Values of defect formation energy and density of states near the Fermi level are given for 14 point defects in crystals that contain tungsten. All were obtained from LDA calculations performed with VASP.

```
crystal    crystal structure                                                     defect  defect formation energy (eV)  DOS within 0.4 eV of the Fermi level (states/eV per atom)
WSi2                  I4/mmm                           C interstitial, cell of 28 atoms                           4.7                                                       0.16
Ti3WN4                 P-3m1                 Ti vacancy (site 2 of 2), cell of 31 atoms                           3.9                                                       0.42
TaCo3CuW                 R3m                               Ta vacancy, cell of 23 atoms                           3.7                                                       1.26
NbW2MoSi8               P2/m  Si vacancy (next to 2 Mo, 5 Si and 3 W), cell of 23 atoms                           3.2                                                       0.38
TaWMoP3                 P3m1                               Mo vacancy, cell of 23 atoms                           2.5                                                       0.39
HfTi2WSi8                 Pm                 Ti vacancy (site 1 of 2), cell of 23 atoms                           2.3                                                       0.31
W2MoN3                 P-6m2                           B interstitial, cell of 25 atoms                           2.3                                                       0.38
Ta2W2CN3                Cmm2                         W-on-Ta antisite, cell of 32 atoms                           1.7                                                       0.27
TiAlWC                 P-3m1                                W vacancy, cell of 31 atoms                           1.2                                                       0.33
WMo3N2                  Pmm2                  W vacancy (site 1 of 2), cell of 23 atoms                           1.1                                                       0.53
WB                  I4_1/amd                                W vacancy, cell of 31 atoms                           0.8                                                       0.31
TaWS4                      –                  W-on-Ta antisite, sheet, cell of 36 atoms                           0.5                                                       0.36
HfTiW2Si4               Pmm2           Ti-on-W antisite (site 1 of 2), cell of 32 atoms                          −0.9                                                       0.53
HfWN                    P31m                         Hf-on-W antisite, cell of 27 atoms                          −1.6                                                       0.31
```

For these crystals, the density of states near the Fermi level and the defect formation energy appear unrelated. The Ta vacancy in TaCo3CuW has the highest density of states near the Fermi level in the table, 1.26 states/eV per atom. The lowest value, 0.16 states/eV per atom, belongs to the C interstitial in WSi2. Energies are for neutral defects. Atoms removed from or added to the crystal are taken from or returned to the pure elements.